### Calculated band gap and ionisation energy of sheets that contain titanium

Using GPAW at the PBE level, I obtained the band gap and ionisation energy for 15 sheets that contain titanium, as tabulated below.

```json
[
  {"crystal": "TiCdCl6", "band gap (eV)": 2.03, "ionisation energy (eV)": 7.858},
  {"crystal": "ZrTiPt2S8", "band gap (eV)": 0.64, "ionisation energy (eV)": 6.020},
  {"crystal": "TiCdBr5Cl", "band gap (eV)": 1.49, "ionisation energy (eV)": 7.099},
  {"crystal": "Hf2TiSeS5", "band gap (eV)": 0.45, "ionisation energy (eV)": 5.962},
  {"crystal": "HfTiSi2Te8", "band gap (eV)": 0.61, "ionisation energy (eV)": 4.484},
  {"crystal": "Zr2TiSe2S4", "band gap (eV)": 0.43, "ionisation energy (eV)": 5.833},
  {"crystal": "ZrTiPtS6", "band gap (eV)": 0.92, "ionisation energy (eV)": 6.162},
  {"crystal": "TiSnF8", "band gap (eV)": 3.93, "ionisation energy (eV)": 10.694},
  {"crystal": "TiSn3SeS7", "band gap (eV)": 0.53, "ionisation energy (eV)": 6.469},
  {"crystal": "ZrTiSnS6", "band gap (eV)": 0.54, "ionisation energy (eV)": 6.457},
  {"crystal": "TiCdBrCl5", "band gap (eV)": 1.82, "ionisation energy (eV)": 7.551},
  {"crystal": "ZrHfTiS6", "band gap (eV)": 0.77, "ionisation energy (eV)": 6.256},
  {"crystal": "TiCdBr6", "band gap (eV)": 1.47, "ionisation energy (eV)": 7.075},
  {"crystal": "ZrHf2TiS8", "band gap (eV)": 0.71, "ionisation energy (eV)": 6.283},
  {"crystal": "Hf2TiSe2S4", "band gap (eV)": 0.39, "ionisation energy (eV)": 5.782}
]
```

A larger band gap mostly goes along with a higher ionisation energy in this set. An exception is found for ZrTiPtS6 and TiSn3SeS7: the band gap of ZrTiPtS6 is larger (0.92 eV against 0.53 eV), yet its ionisation energy is lower (6.162 eV against 6.469 eV). The mean band gap is 0.60 eV for the 9 crystals that contain sulfur and 1.89 eV for those that do not.